**Table of mean nearest-neighbour distance and elastic constant C44 for elemental crystals**

Calculated values of mean nearest-neighbour distance and elastic constant C44 are given below for 13 elemental crystals. All were obtained with PBEsol in SIESTA 5.4.2.

\begin{tabular}{lrrr}
\hline
crystal & structure & mean nearest-neighbour distance (Å) & C44 (GPa) \\
\hline
C & diamond & 1.550 & 570 \\
Si & diamond & 2.360 & 74 \\
Si & P6\_3/mmc & 2.361 & 45 \\
Mn & fcc & 2.449 & 205 \\
Ru & hcp & 2.635 & 203 \\
Pd & hcp & 2.723 & 33 \\
Li & hcp & 3.031 & 6 \\
Li & fcc & 3.032 & 13 \\
Hf & hcp & 3.091 & 52 \\
Mg & fcc & 3.170 & 26 \\
Sc & fcc & 3.219 & 38 \\
Sn & bcc & 3.280 & 17 \\
Pb & hcp & 3.460 & 7 \\
\hline
\end{tabular}

The mean nearest-neighbour distance and the elastic constant C44 tend to move in opposite directions, a larger mean nearest-neighbour distance usually being accompanied by a lower elastic constant C44. One departure from this is found for Sc compared with Li (hcp). The mean nearest-neighbour distance is larger for Sc (3.219 Å against 3.031 Å), but the elastic constant C44 is higher (38 GPa against 6 GPa). The tendency is also broken by Hf and Pd: the mean nearest-neighbour distance is larger for Hf (3.091 Å) than for Pd (2.723 Å), yet the elastic constant C44 of Hf, 52 GPa, is higher than the 33 GPa found for Pd.